### Single layers: calculated work function, net spin moment per atom and density of states near the Fermi level

Calculations with PBE in GPAW 26.7.0 supply the work function, net spin moment per atom and density of states near the Fermi level of the 12 single layers gathered in the following table.

```
crystal       work function (eV)  net moment per atom (μB)  DOS within 0.2 eV of the Fermi level (states/eV per atom)
CdCuBr4                    6.432                      0.17                                                      0.583
TiVS4                      5.731                      0.16                                                      0.501
VMo2S6                     5.582                      0.04                                                      0.327
CrSe2                      5.532                      0.72                                                      0.782
FeCl2                      5.433                      1.33                                                      0.822
FeBr2                      5.177                      1.33                                                      0.948
Ta2V2Te4Se3S               5.040                      0.31                                                      0.421
VPt2Te6                    4.782                      0.18                                                      0.463
ZrTaMoTe6                  4.639                      0.03                                                      0.598
CoSb2Se4                   4.423                      0.14                                                      0.394
Fe2GePbI2                  4.178                      0.92                                                      0.800
ReWMo2Te8                  4.078                      0.07                                                      0.274
```

Among the 3 crystals that contain iron, the mean net spin moment per atom is 1.19 μB, compared with 0.20 μB for the remaining ones. A larger net spin moment per atom is, for the most part, accompanied by a higher density of states near the Fermi level. For Ta2V2Te4Se3S, the net spin moment per atom of 0.31 μB exceeds the 0.03 μB of ZrTaMoTe6, yet its density of states near the Fermi level is lower, 0.421 states/eV per atom against 0.598 states/eV per atom, contrary to the trend.